Maximum atomic spin moment and density of states near the Fermi level of point defects in crystals that contain cobalt: calculated values

Using FLEUR and WC, we determined the maximum atomic spin moment and density of states near the Fermi level of 11 point defects in crystals that contain cobalt. The table summarizes these results. Prior to these calculations, the structures were relaxed with PBEsol.

```
crystal	crystal structure	defect	max. spin moment of an atom (μB)	DOS within 0.4 eV of the Fermi level (states/eV per atom)
Al4CoCu2Ir	P4mm	25% Ge	0.05	0.41
Co3RuSi4	R3	25% Al	0.39	0.63
CoCu3	Cmcm	16.7% Au	1.65	0.73
CoSi	CsCl type	12.5% In	0.00	0.77
CoCu4	C2/m	12.5% Ni	1.47	0.79
FeCoB	Ima2	25% C	1.87	0.86
Fe2Co3Ni3	P-4m2	16.7% Li	2.68	0.92
FeCo2B	Pnma	25% Mn	2.58	0.94
Fe3Co2Ni	P4/mmm	Co-on-Ni antisite, cell of 24 atoms	2.74	0.99
MnFeCo3Ni3	P-4m2	16.7% Cu	2.82	1.11
MnCo4Ni3	P-4m2	25% Fe	2.69	1.24
```

The density of states near the Fermi level tended to rise with the maximum atomic spin moment. The tendency did not hold for Co3RuSi4 with 25% Al compared with CoSi with 12.5% In: with a larger maximum atomic spin moment (0.39 μB against 0.00 μB), Co3RuSi4 with 25% Al had a lower density of states near the Fermi level, 0.63 states/eV per atom against 0.77 states/eV per atom. Of the crystals listed, MnCo4Ni3 with 25% Fe had the highest density of states near the Fermi level (1.24 states/eV per atom) and Al4CoCu2Ir with 25% Ge the lowest (0.41 states/eV per atom).